## Computed Young's modulus, bulk modulus and mean nearest-neighbour distance for crystals that contain manganese

The table below lists the Young's modulus, bulk modulus and mean nearest-neighbour distance of 7 crystals that contain manganese, as calculated with SevenNet-l3i5 in SevenNet. The mean atomic mass listed in the table is not a result of the calculations but follows directly from the chemical formula.

| crystal | structure | Young's modulus (GPa) | bulk modulus (GPa) | mean nearest-neighbour distance (Å) | mean atomic mass (u) |
|---|---|---|---|---|---|
| Mn2Co4WMoP4 | Pm | 170 | 208 | 2.272 | 62.44 |
| MnCoMo2Ge2 | P3m1 | 102 | 176 | 2.492 | 75.17 |
| MnGa2O4 | spinel | 137 | 166 | 2.038 | 36.91 |
| MnZn3 | Cu3Au type | 69 | 101 | 2.705 | 62.77 |
| Ti2MnCo | P4/mmm | 147 | 207 | 2.574 | 52.40 |
| MnPt | P4/mmm | 138 | 197 | 2.722 | 125.01 |
| MnPt3 | Cu3Au type | 223 | 218 | 2.782 | 160.04 |

On the whole, mean nearest-neighbour distance and mean atomic mass move in the same direction across the table, although individual crystals depart from this. One departure from the trend concerns MnZn3 and MnCoMo2Ge2. With a mean nearest-neighbour distance of 2.705 Å, MnZn3 lies above MnCoMo2Ge2 at 2.492 Å, but its mean atomic mass, 62.77 u, is lower than that of MnCoMo2Ge2, 75.17 u. MnZn3 and MnPt have nearly the same mean nearest-neighbour distance (2.705 Å and 2.722 Å) but clearly different values of mean atomic mass (62.77 u and 125.01 u). Of the crystals in the table, MnPt3 has the largest mean nearest-neighbour distance, at 2.782 Å, and MnGa2O4 the smallest, at 2.038 Å.